Bulk modulus, volume per atom, estimated Vickers hardness and Poisson's ratio of crystals that contain phosphorus

For 8 crystals that contain phosphorus, the bulk modulus, volume per atom, estimated Vickers hardness and Poisson's ratio were calculated with PET-OMat-S, using UPET 0.3.1. The values are given in the table below.

\begin{tabular}{lrrrr}
\hline
crystal & bulk modulus (GPa) & volume per atom (Å³) & estimated Vickers hardness (GPa) & Poisson's ratio \\
\hline
GaBP2 (P3m1) & 102 & 16.01 & 11.2 & 0.21 \\
Ga2AsP (Pmn2\_1) & 66 & 22.29 & 6.6 & 0.23 \\
Ga6P5N (P31m) & 84 & 19.06 & 8.2 & 0.23 \\
Al2Ga3Sb4P (Cm) & 50 & 28.05 & 4.6 & 0.25 \\
Ga6Sb3AsP2 (P31m) & 54 & 25.86 & 4.7 & 0.26 \\
Al3As2P (Cm) & 72 & 22.61 & 6.3 & 0.26 \\
In3AsP2 (Cc) & 54 & 27.47 & 4.5 & 0.27 \\
AlIn2As2P (Cm) & 57 & 26.33 & 4.7 & 0.27 \\
\hline
\end{tabular}

As a rule, the crystals with the larger volume per atom are those with the lower estimated Vickers hardness. An exception is found in Al2Ga3Sb4P and In3AsP2: Al2Ga3Sb4P has the larger volume per atom of the two (28.05 Å³ against 27.47 Å³), yet its estimated Vickers hardness is higher than that of In3AsP2 (4.6 GPa against 4.5 GPa).